Here are 14 crystals of space group P-43m. The columns show Young's modulus, effective electron mass and heat capacity at 300 K. These are calculated values. The method is PBEsol, and the program is VASP.

\begin{tabular}{lrrr}
\hline
crystal & Young's modulus (GPa) & electron mass (mₑ) & isobaric heat capacity at 300 K (J/(K·mol of atoms)) \\
\hline
Cd4Te3Se & 38.8 & 0.048 & 24.3 \\
AlIn3P4 & 90.6 & 0.106 & 22.2 \\
Zr3HfNi4Sn4 & 202.2 & 0.522 & 23.7 \\
Al4AsP3 & 112.5 & 0.293 & 21.0 \\
Cu4Br3Cl & 32.6 & 0.136 & 24.2 \\
Al4SbP3 & 102.2 & 0.227 & 21.4 \\
Li4MgZn3As4 & 100.3 & 0.072 & 23.0 \\
Li4Mg3ZnAs4 & 92.2 & 0.314 & 22.8 \\
Cd4TeS3 & 44.4 & 0.082 & 23.6 \\
Zn3BeS4 & 104.5 & 0.230 & 21.6 \\
Cd4Te3S & 39.6 & 0.055 & 24.2 \\
K7NaS4 & 24.6 & 0.346 & 24.9 \\
Cu4I3Br & 41.3 & 0.144 & 24.7 \\
Li4Zn3CdAs4 & 98.3 & 0.043 & 23.3 \\
\hline
\end{tabular}

There is an inverse trend here. Where the Young's modulus is higher, the heat capacity at 300 K is mostly lower. Zr3HfNi4Sn4 and AlIn3P4 break this trend. Zr3HfNi4Sn4 has the higher Young's modulus of the two, 202.2 GPa against 90.6 GPa. Yet its heat capacity at 300 K is higher: 23.7 J/(K·mol of atoms) against 22.2 J/(K·mol of atoms). K7NaS4 has the highest heat capacity at 300 K in the table, at 24.9 J/(K·mol of atoms). Al4AsP3 has the lowest, at 21.0 J/(K·mol of atoms).